**Bulk modulus, density and elastic constant C33 of crystals of space group P3m1**

For this table we took 10 crystals of space group P3m1 and ran MACE-MPA-0 calculations in MACE to get their bulk modulus, density and elastic constant C33.

```
crystal	bulk modulus (GPa)	density (g/cm³)	C33 (GPa)
Co2NiRh	213	9.7	381.4
Ti2MnCN2	172	5.8	289.9
AlGa3In4N8	126	6.1	258.7
CeYO3	119	6.3	143.9
CdCu3O4	108	6.0	143.5
InCu3Au3Sn5	69	9.6	110.6
Al2InAs3	67	4.3	125.2
BeCd3Se2S2	54	4.7	110.8
AlGa3Sb3As	52	4.9	108.3
Cd6TeSe2S3	43	5.0	72.7
```

We saw elastic constant C33 follow bulk modulus in the main, so that a higher bulk modulus usually went with a higher elastic constant C33. Take InCu3Au3Sn5 and Al2InAs3. InCu3Au3Sn5 had a higher bulk modulus (69 GPa vs. 67 GPa) but a lower elastic constant C33 (110.6 GPa vs. 125.2 GPa), which went against the trend.

These calculations could not show whether every one of these crystals can actually be made. Some exist only on paper.